Computed Fermi velocity and density of states near the Fermi level across a set of crystals of the Cu3Au type

Listed here are 9 crystals of the Cu3Au type together with their Fermi velocity and density of states near the Fermi level, which were obtained from PBE+D2 calculations in Quantum ESPRESSO. Prior to computing the properties, each structure was relaxed with PBEsol. No calculation is involved in the mean atomic mass, which follows from the composition given by the formula.

```
crystal  mean Fermi velocity (×10⁵ m/s)  DOS within 0.2 eV of the Fermi level (states/eV per atom)  mean atomic mass (u)
Ni3P                               2.25                                                        1.0                 51.76
GaNi3                              2.35                                                        0.9                 61.45
MnNi3                              2.68                                                        1.0                 57.75
TiZn3                              3.65                                                        0.8                 61.00
VZn3                               3.74                                                        0.5                 61.77
MnZn3                              4.97                                                        0.5                 62.77
NbZn3                              5.54                                                        0.3                 72.26
Cu3Pd                              6.98                                                        0.4                 74.26
LiAl3                             12.02                                                        0.3                 21.97
```

The lowest Fermi velocity is found for Ni3P (2.25 ×10⁵ m/s), the highest Fermi velocity for LiAl3 (12.02 ×10⁵ m/s). Crystals with a higher density of states near the Fermi level tend to have a lower Fermi velocity. One deviation concerns MnNi3 and GaNi3, where the density of states near the Fermi level is higher for MnNi3 (1.0 states/eV per atom, compared with 0.9 states/eV per atom for GaNi3) but the Fermi velocity of MnNi3 (2.68 ×10⁵ m/s) is higher than that of GaNi3 (2.35 ×10⁵ m/s). On average, crystals that contain nickel (3 of them) show a Fermi velocity of 2.43 ×10⁵ m/s, and the others one of 6.15 ×10⁵ m/s.